For 9 crystals of space group R-3m, the table gives the Young's modulus, longitudinal speed of sound and elastic constant C11 calculated with PET-OMat-S in UPET.

| crystal | Young's modulus (GPa) | longitudinal speed of sound (km/s) | C11 (GPa) |
|---|---|---|---|
| VCoSi4 | 169 | 7.201 | 196.8 |
| Zr3Mo2N5 | 223 | 6.808 | 342.0 |
| Y2CN | 186 | 6.498 | 219.5 |
| NiPdSi4 | 89 | 5.816 | 184.8 |
| CoNi2Cu | 213 | 5.663 | 322.8 |
| Al7Ag | 73 | 5.475 | 110.1 |
| CoNi2Pt | 254 | 5.225 | 382.9 |
| Fe2PI | 95 | 3.777 | 129.8 |
| Na4PdPt | 20 | 2.773 | 31.5 |

The table shows a tendency for a higher elastic constant C11 to go along with a higher Young's modulus. NiPdSi4 and Fe2PI go against this tendency. The elastic constant C11 of NiPdSi4 is higher (184.8 GPa against 129.8 GPa), but its Young's modulus is lower (89 GPa against 95 GPa). The highest elastic constant C11 in the table belongs to CoNi2Pt (382.9 GPa), the lowest to Na4PdPt (31.5 GPa). Of the crystals in the table, 3 contain cobalt. Their mean elastic constant C11 is 300.8 GPa, while the remaining ones average 169.6 GPa.